## Table: minimum optical phonon frequency and density of crystals of space group P-3m1

Below are the minimum optical phonon frequency and density of 11 crystals of space group P-3m1. All values come from PBEsol calculations run in the unnamed plane-wave code.

```
crystal     min. optical phonon at Γ (cm⁻¹)  density (g/cm³)
PdPt2Sn6                              41.60             10.0
Ti3Mo3C2N4                            81.26              7.1
AgAu2Sn3                              28.59             10.6
LaYO3                                 71.49              6.3
ScAl2InO6                            109.99              4.8
Ti2Nb4C3                             -63.21              6.9
Mg2SnO4                              -43.57              4.6
Co2PdSi6                              82.49              5.4
Sr2ReGeO6                            -83.79              6.5
Ce2ZrSe6                              29.54              6.3
Al3Ir2                               130.78             10.0
```

The largest and smallest values of minimum optical phonon frequency are found for Al3Ir2 (130.78 cm⁻¹) and Sr2ReGeO6 (-83.79 cm⁻¹) respectively. Knowing the density of a crystal here says little about its minimum optical phonon frequency. The table reports imaginary phonon frequencies as negative values. A structure with one or more of these is not stable in this form. Whether each of these crystals can actually be made is not shown by such calculations, and some exist only on paper.